# Calculated values of band gap, static permittivity and shear modulus for crystals of three elements

Using Quantum ESPRESSO, PBEsol calculations were carried out for 11 crystals of three elements. The table holds their calculated band gap, static permittivity and shear modulus.

| crystal | structure | band gap (eV) | static relative permittivity | shear modulus (GPa) |
|---|---|---|---|---|
| Zr3Si3N8 | R3 | 2.4 | 20.8 | 72.20 |
| ZrSn3C4 | P-43m | 1.7 | 16.1 | 62.00 |
| Al3As2N | Cmc2_1 | 1.5 | 13.3 | 50.69 |
| Be2TeSe | P-4m2 | 1.7 | 8.4 | 46.49 |
| Ca2OsH6 | Fm-3m | 2.6 | 11.3 | 43.98 |
| ZrHfO4 | I-4m2 | 4.1 | 14.1 | 43.64 |
| YInN2 | P-4m2 | 0.5 | 12.5 | 33.24 |
| SrCa2P2 | P-3m1 | 1.5 | 14.6 | 23.86 |
| MgZnSe2 | P-4m2 | 1.7 | 8.8 | 19.85 |
| BaHgO2 | R-3m | 2.5 | 8.2 | 11.85 |
| NaPF6 | R-3 | 7.3 | 3.6 | 8.04 |

Of all entries, Zr3Si3N8 gave the highest shear modulus (72.20 GPa) and NaPF6 the lowest (8.04 GPa). A higher shear modulus tended to go with a higher static permittivity. Against this, Be2TeSe had a higher shear modulus than SrCa2P2 (46.49 GPa and 23.86 GPa), while its static permittivity was lower (8.4 and 14.6). The 3 crystals that contain zirconium had a mean shear modulus of 59.28 GPa. The others had a mean of 29.75 GPa.

As is usual for PBEsol, the calculated band gaps were likely smaller than measured ones.